Calculated elastic constant C44, elastic constant C11 and maximum zone-centre phonon frequency without LO shift of crystals that contain phosphorus

This table brings together the elastic constant C44, elastic constant C11 and maximum zone-centre phonon frequency without LO shift of 12 crystals that contain phosphorus. The numbers come from calculations with PET-OMat-S in UPET 0.3.1. The mean atomic mass in the table is not a calculated result but follows directly from each formula.

| crystal | structure | mean atomic mass (u) | C44 (GPa) | C11 (GPa) | max. phonon at Γ, no LO shift (cm⁻¹) |
|---|---|---|---|---|---|
| AlB4PN4 | R3m | 15.72 | 151 | 440.2 | 1141 |
| Al3P2N | P3m1 | 26.15 | 43 | 147.7 | 656 |
| Al4As2PN | P-42m | 37.84 | 65 | 134.7 | 476 |
| Al4SbAsP2 | R3m | 45.82 | 32 | 115.8 | 422 |
| ScInPN | P3m1 | 51.19 | 23 | 138.5 | 457 |
| Co2AsP | P-6m2 | 55.94 | 94 | 247.2 | 321 |
| ZnRhP2 | R3m | 57.56 | 2 | 120.5 | 354 |
| AlIn2P3 | I-4m2 | 58.26 | 47 | 122.3 | 399 |
| SrCdSn2P4 | I-4 | 70.17 | 18 | 69.9 | 325 |
| Ba2Pd4Si3P | P4mm | 81.56 | 54 | 135.5 | 343 |
| In4As2PN | R3m | 81.76 | 24 | 92.3 | 474 |
| Ga5Sb4P | R3m | 86.66 | 26 | 90.9 | 325 |

On the whole, the maximum zone-centre phonon frequency without LO shift and the mean atomic mass run against each other: where the maximum zone-centre phonon frequency without LO shift is higher, the mean atomic mass tends to be lower. Compare In4As2PN with Co2AsP: the maximum zone-centre phonon frequency without LO shift is higher for In4As2PN (474 cm⁻¹ against 321 cm⁻¹), while the mean atomic mass is higher (81.76 u against 55.94 u). Close in maximum zone-centre phonon frequency without LO shift (476 cm⁻¹ and 474 cm⁻¹), Al4As2PN and In4As2PN still end up well apart in mean atomic mass (37.84 u and 81.76 u).